Calculated with LDA in Quantum ESPRESSO 7.5: band gaps of 9 crystals of space group I-42m. These calculations used structures already relaxed with PBEsol. The formula alone gives the mean atomic mass. It is not an output of the calculations.

| crystal | mean atomic mass (u) | band gap (eV) |
|---|---|---|
| Zr3HfO8 | 48.35 | 4.08 |
| LaYAl2O6 | 37.78 | 3.60 |
| Al2GaBN4 | 23.82 | 3.01 |
| Al2GaInP4 | 45.30 | 1.51 |
| GeSn3O8 | 46.40 | 0.96 |
| NiSi3P4 | 33.36 | 0.27 |
| Al2GaAsN4 | 31.83 | 0.00 |
| ZrHfNb2O8 | 48.63 | 0.00 |
| CdAu2SiS4 | 82.83 | 0.00 |

Sorting by band gap does not bring out any clear order in mean atomic mass.